**Basal-plane Drude plasma energy and formation energy across a set of crystals of space group R-3m**

Using PBEsol in Quantum ESPRESSO 7.5, basal-plane Drude plasma energy and formation energy were calculated for 6 crystals of space group R-3m, and the table gives the results.

```
crystal  basal-plane Drude plasma energy (eV)  formation energy (eV/atom)
Ti2AsC                                  4.854                     -0.8890
ZrTaC2                                  5.939                     -0.8606
Mg2InN                                  5.959                     -0.5169
Al3Ni                                   6.520                     -0.2287
FePd                                    6.851                      0.0274
NiPt                                    7.548                     -0.0437
```

As a rule, a higher formation energy goes with a higher basal-plane Drude plasma energy in this table. Compare FePd with NiPt: FePd has the higher formation energy, 0.0274 eV/atom against -0.0437 eV/atom, and still its basal-plane Drude plasma energy (6.851 eV) is lower than that of NiPt (7.548 eV). With 0.0274 eV/atom, FePd has the highest formation energy in the table, while Ti2AsC has the lowest, -0.8890 eV/atom.